# Table of electron affinity, band gap and ionisation energy for films that contain tellurium

Using Quantum ESPRESSO 7.5 with PBEsol, electron affinity, band gap and ionisation energy were computed for 19 films that contain tellurium, and these values make up the table below. Before these calculations, all structures were relaxed with a different method, PBE.

```json
[
  {"crystal": "CdHgTeSe(11-20)", "crystal structure": "R3m", "film": "9.1 Å", "electron affinity (eV)": 4.437, "band gap (eV)": 0.909, "ionisation energy (eV)": 5.3},
  {"crystal": "SrCdGeTe4(100)", "crystal structure": "–", "film": "13 Å, Te at the surface", "electron affinity (eV)": 4.853, "band gap (eV)": 0.578, "ionisation energy (eV)": 5.4},
  {"crystal": "GeTe(11-20)", "crystal structure": "R3m", "film": "6.3 Å", "electron affinity (eV)": 4.426, "band gap (eV)": 0.581, "ionisation energy (eV)": 5.0},
  {"crystal": "Cd3TeSeS(100)", "crystal structure": "Imm2", "film": "6.6 Å", "electron affinity (eV)": 4.238, "band gap (eV)": 1.167, "ionisation energy (eV)": 5.4},
  {"crystal": "Cd3Te2Se(010)", "crystal structure": "Imm2", "film": "20.6 Å", "electron affinity (eV)": 4.553, "band gap (eV)": 0.779, "ionisation energy (eV)": 5.3},
  {"crystal": "Cd5Te4Se(11-20)", "crystal structure": "R3m", "film": "9.2 Å", "electron affinity (eV)": 4.137, "band gap (eV)": 1.271, "ionisation energy (eV)": 5.4},
  {"crystal": "Sr3Cd3Ge3Te8Se4(100)", "crystal structure": "–", "film": "13 Å, Se at the surface", "electron affinity (eV)": 4.734, "band gap (eV)": 0.689, "ionisation energy (eV)": 5.4},
  {"crystal": "SnPbTeSe(11-20)", "crystal structure": "R3m", "film": "4.5 Å", "electron affinity (eV)": 3.649, "band gap (eV)": 1.143, "ionisation energy (eV)": 4.8},
  {"crystal": "CdTe(110)", "crystal structure": "–", "film": "12 Å, Te at the surface", "electron affinity (eV)": 4.127, "band gap (eV)": 1.172, "ionisation energy (eV)": 5.3},
  {"crystal": "KNaTe(001)", "crystal structure": "Pnma", "film": "14.1 Å", "electron affinity (eV)": 1.778, "band gap (eV)": 1.797, "ionisation energy (eV)": 3.6},
  {"crystal": "AgInTe2(100)", "crystal structure": "P-42_1m", "film": "14.7 Å", "electron affinity (eV)": 4.344, "band gap (eV)": 0.787, "ionisation energy (eV)": 5.1},
  {"crystal": "Pb3TeSe2(100)", "crystal structure": "Immm", "film": "8.9 Å", "electron affinity (eV)": 3.881, "band gap (eV)": 0.787, "ionisation energy (eV)": 4.7},
  {"crystal": "In2TeC(11-20)", "crystal structure": "R3m", "film": "8.0 Å", "electron affinity (eV)": 4.297, "band gap (eV)": 0.623, "ionisation energy (eV)": 4.9},
  {"crystal": "BeTe(11-20)", "crystal structure": "wurtzite", "film": "16.0 Å", "electron affinity (eV)": 3.132, "band gap (eV)": 2.113, "ionisation energy (eV)": 5.2},
  {"crystal": "Cd5Te3S2(110)", "crystal structure": "–", "film": "12 Å, S at the surface", "electron affinity (eV)": 4.704, "band gap (eV)": 0.744, "ionisation energy (eV)": 5.4},
  {"crystal": "HgTe(110)", "crystal structure": "zinc blende", "film": "4.7 Å", "electron affinity (eV)": 3.890, "band gap (eV)": 1.240, "ionisation energy (eV)": 5.1},
  {"crystal": "Cd5Te3Se2(110)", "crystal structure": "–", "film": "12 Å, Se at the surface", "electron affinity (eV)": 4.515, "band gap (eV)": 0.919, "ionisation energy (eV)": 5.4},
  {"crystal": "ZnCdTe2(11-20)", "crystal structure": "P3m1", "film": "9.0 Å", "electron affinity (eV)": 3.767, "band gap (eV)": 1.668, "ionisation energy (eV)": 5.4},
  {"crystal": "Ge2TeS(010)", "crystal structure": "Cm", "film": "4.0 Å", "electron affinity (eV)": 4.024, "band gap (eV)": 1.020, "ionisation energy (eV)": 5.0}
]
```

At the top of the range stands SrCdGeTe4(100), with an electron affinity of 4.853 eV. At the bottom stands KNaTe(001), with 1.778 eV. Next, set electron affinity against band gap. On the whole, the crystals with a larger electron affinity are those with a smaller band gap. Compare Cd3TeSeS(100) with Pb3TeSe2(100). With 4.238 eV against 3.881 eV, Cd3TeSeS(100) has the larger electron affinity, and still its band gap is larger: 1.167 eV against 0.787 eV. Splitting the table helps. For the 10 crystals that contain cadmium, the mean electron affinity is 4.407 eV, and for the remaining ones it is 3.713 eV.